Crystals that contain vanadium: calculated formation energy, mean nearest-neighbour distance and density of states near the Fermi level

Using VASP 6.6.1 with PBEsol, formation energy, mean nearest-neighbour distance and density of states near the Fermi level were calculated for 10 crystals that contain vanadium. The table gives the results. Unlike the other columns, the mean atomic mass needs no calculation, only the formula.

| crystal | mean atomic mass (u) | formation energy (eV/atom) | mean nearest-neighbour distance (Å) | DOS within 0.2 eV of the Fermi level (states/eV per atom) |
|---|---|---|---|---|
| VBeN2 (P6_3/mmc) | 22 | -0.94 | 1.939 | 0.4 |
| V2N3 (P-3m1) | 29 | -1.01 | 1.741 | 0.5 |
| V3B2 (P4/mbm) | 35 | -0.77 | 2.076 | 0.4 |
| VSb3N5 (Cm) | 54 | 0.21 | 1.991 | 0.3 |
| HfV2PbO6 (Fm-3m) | 58 | -2.00 | 2.049 | 0.6 |
| ScVPb2O6 (P4/mmm) | 61 | -2.14 | 2.079 | 0.1 |
| ZrVWC2 (R3m) | 70 | -0.43 | 2.124 | 0.3 |
| V2Se5 (I4/mmm) | 71 | -0.15 | 2.303 | 0.7 |
| TaVSi2As2 (P4mm) | 73 | -0.55 | 2.547 | 0.3 |
| Ta2VN3 (P-62m) | 76 | -1.32 | 1.993 | 0.2 |

Of all entries, TaVSi2As2 has the largest mean nearest-neighbour distance (2.547 Å) and V2N3 the smallest (1.741 Å). The mean nearest-neighbour distance mostly follows the mean atomic mass: the higher the one, the larger the other, with some exceptions. Not every pair fits. Ta2VN3 has 76 u for the mean atomic mass and ScVPb2O6 has 61 u, but the mean nearest-neighbour distance of Ta2VN3 (1.993 Å) is smaller than that of ScVPb2O6 (2.079 Å).